## Effective electron mass and formation energy of crystals that contain indium

The table lists the effective electron mass and formation energy of 9 crystals that contain indium, calculated with r2SCAN in VASP.

```
crystal               electron mass (mₑ)  formation energy (eV/atom)
In2CdSnP4 (I-42m)                  0.072                      -0.270
In3AsP2 (Cc)                       0.050                      -0.376
Ga4In4AsP7 (Pm)                    0.090                      -0.419
Ga3InAs4 (P-43m)                   0.035                      -0.420
InCdAgSe3 (Cc)                     0.060                      -0.594
AlGa6InN8 (Cm)                     0.181                      -0.707
Na2InH4ClO4 (P4/nmm)               0.472                      -1.472
Zn4AlInO7 (P6_3/mmc)               0.263                      -2.021
ScZnInO4 (R3m)                     0.284                      -2.451
```

A larger effective electron mass mostly goes with a lower formation energy in this table. An exception appears when In2CdSnP4 is compared with Ga3InAs4. With an effective electron mass of 0.072 mₑ against 0.035 mₑ, In2CdSnP4 has the larger effective electron mass, while its formation energy (-0.270 eV/atom) is higher than that of Ga3InAs4 (-0.420 eV/atom). The 3 crystals that contain oxygen have a mean formation energy of -1.981 eV/atom. The others have a mean formation energy of -0.464 eV/atom.